## Films with (111) faces, calculated work function, net spin moment per atom and density of states near the Fermi level

Values of work function, net spin moment per atom and density of states near the Fermi level are given for 6 films with (111) faces. All were obtained from LDA calculations performed with Quantum ESPRESSO 7.5.

| crystal | crystal structure | film | work function (eV) | net moment per atom (μB) | DOS within 0.2 eV of the Fermi level (states/eV per atom) |
|---|---|---|---|---|---|
| Fe2Au3(111) | – | 12 Å, Fe at the surface | 4.82 | 1.23 | 1.084 |
| FeNi3(111) | Cu3Au type | 6.0 Å | 5.45 | 1.21 | 0.990 |
| Ni(111) | fcc | 5.9 Å | 5.49 | 0.72 | 1.834 |
| MnPt3(111) | Cu3Au type | 4.4 Å | 5.59 | 1.09 | 1.206 |
| Ni5Ru2(111) | – | 14 Å, Ru at the surface | 5.59 | 0.32 | 1.534 |
| Ni5Pd2(111) | – | 14 Å, Pd at the surface | 5.59 | 0.51 | 1.445 |

The work function tends to fall as the net spin moment per atom rises across the table. Contrary to this tendency, the work function of MnPt3(111) (5.59 eV) is larger than that of Ni(111) (5.49 eV), even though the net spin moment per atom of MnPt3(111) (1.09 μB) is larger than that of Ni(111) (0.72 μB). The largest and smallest values of the net spin moment per atom are those of Fe2Au3(111) (1.23 μB) and Ni5Ru2(111) (0.32 μB).